Table of densities for crystals that contain tellurium

The table lists densities for 7 crystals that contain tellurium, calculated at the PBEsol level with Quantum ESPRESSO. The mean atomic mass needs no calculation of the crystal and is derived from the formula alone.

\begin{tabular}{lrrr}
\hline
crystal & structure & density (g/cm³) & mean atomic mass (u) \\
\hline
HgPdPtTe3 & C2/m & 10.19 & 147.48 \\
PtTeSe & P3m1 & 10.20 & 133.88 \\
Sb4Te3Se3 & P-1 & 6.37 & 110.68 \\
MgCd4Te3Se2 & R3m & 5.34 & 101.47 \\
MgMn3Te4 & P-4m2 & 4.80 & 87.44 \\
Zn5CdTeSeS4 & Cm & 4.90 & 64.51 \\
Mg2TeSe & Pmn2\_1 & 3.59 & 63.80 \\
\hline
\end{tabular}

- Where the density is higher, the mean atomic mass is mostly higher too.
- Compare PtTeSe with HgPdPtTe3: the density is 10.20 g/cm³ against 10.19 g/cm³, while the mean atomic mass is 133.88 u against 147.48 u, so the mean atomic mass of PtTeSe is lower despite its higher density.
- The densities span 3.59 g/cm³ (Mg2TeSe) to 10.20 g/cm³ (PtTeSe).